Table of band gaps, crystals of space group Pnma that contain bromine

This table covers 7 crystals of space group Pnma that contain bromine. The columns give band gaps, calculated with PBE in Quantum ESPRESSO 7.5. Unlike the other values, the mean atomic mass is fixed by the formula.

| crystal | band gap (eV) | mean atomic mass (u) |
|---|---|---|
| CsPbBr3 | 2.9 | 116 |
| Zn2BrN | 2.0 | 56 |
| BaBr2 | 4.4 | 99 |
| CsAlBr4 | 4.2 | 80 |
| SrBr2 | 4.4 | 82 |
| LaTeBr | 0.7 | 115 |
| TlPbBr3 | 2.7 | 130 |

The band gap varies without clear relation to the mean atomic mass. CsPbBr3 and LaTeBr almost match in mean atomic mass (116 u, 115 u). In band gap they differ clearly (2.9 eV, 0.7 eV).